# Results for films with (110) faces: mean nearest-neighbour distance and surface energy

For 13 films with (110) faces, the mean nearest-neighbour distance and surface energy were calculated with PET-OMAD-S in UPET 0.3.1. The values are collected in the following table.

```
crystal        crystal structure    film  mean nearest-neighbour distance (Å)  surface energy (J/m²)
Sn(110)                 I4_1/amd   6.3 Å                                 2.98                  0.641
Pb3SeS2(110)              I4/mmm  12.2 Å                                 2.77                  0.199
TaNb3(110)                 Fm-3m   4.7 Å                                 2.68                  2.249
Au(110)                      fcc  17.2 Å                                 2.83                  1.218
Li2GaPTe(110)             P4/mmm   7.6 Å                                 2.52                  0.359
In2Au(110)          antifluorite  11.5 Å                                 2.82                  0.696
GaAs(110)            zinc blende   8.1 Å                                 2.44                  0.638
CsLiCrO4(110)              F-43m   5.8 Å                                 1.86                  0.194
AlP(110)             zinc blende  13.5 Å                                 2.35                  1.021
CoTe2(110)                  Pa-3   4.4 Å                                 2.44                  0.760
ZrSi2(110)                  Fddd   6.6 Å                                 2.51                  2.038
CsCl(110)              CsCl type   8.6 Å                                 3.48                  0.159
HfN(110)               rock salt  12.8 Å                                 2.19                  2.729
```

The mean nearest-neighbour distance ranges from 1.86 Å for CsLiCrO4(110) to 3.48 Å for CsCl(110). No clear trend connects the surface energy with the mean nearest-neighbour distance among these crystals.